## Maximum gap near the Fermi level and substitution energy across point defects in crystals that contain oxygen

Using VASP and r2SCAN, the maximum gap near the Fermi level and substitution energy were calculated for 10 point defects in crystals that contain oxygen, as listed in the table below.

<table>
<tr><th>crystal</th><th>crystal structure</th><th>defect</th><th>max. gap near the Fermi level (eV)</th><th>substitution energy (eV)</th></tr>
<tr><td>TaNO</td><td>P2_1/c</td><td>Zr-doped, cell of 24 atoms</td><td>2.33</td><td>0.457</td></tr>
<tr><td>SiO2</td><td>I-42d</td><td>H-doped, cell of 24 atoms</td><td>3.54</td><td>7.220</td></tr>
<tr><td>SrO2</td><td>Cmcm</td><td>K-doped, cell of 36 atoms</td><td>2.87</td><td>4.058</td></tr>
<tr><td>LiNbO3</td><td>R3c</td><td>Se-doped, cell of 40 atoms</td><td>1.74</td><td>7.746</td></tr>
<tr><td>Mg2GeO4</td><td>spinel</td><td>Sn-doped, cell of 56 atoms</td><td>3.82</td><td>0.712</td></tr>
<tr><td>NaLiNb2O6</td><td>R3</td><td>F-doped, cell of 40 atoms</td><td>3.11</td><td>0.115</td></tr>
<tr><td>Ag2O3</td><td>Fdd2</td><td>Pd-doped, cell of 30 atoms</td><td>0.29</td><td>-0.595</td></tr>
<tr><td>SrTiO3</td><td>cubic perovskite</td><td>Bi-doped, cell of 40 atoms</td><td>2.50</td><td>6.344</td></tr>
<tr><td>CaGa2O4</td><td>spinel</td><td>Na-doped, cell of 28 atoms</td><td>3.22</td><td>4.679</td></tr>
<tr><td>KNbO3</td><td>Amm2</td><td>Ge-doped, cell of 40 atoms</td><td>2.28</td><td>7.088</td></tr>
</table>

The substitution energy ranges from -0.595 eV for Pd-doped Ag2O3 up to 7.746 eV for Se-doped LiNbO3. The maximum gap near the Fermi level does not follow the substitution energy in any clear way here. Each defect is neutral, and its energy is taken relative to the pure elements, with which atoms are exchanged.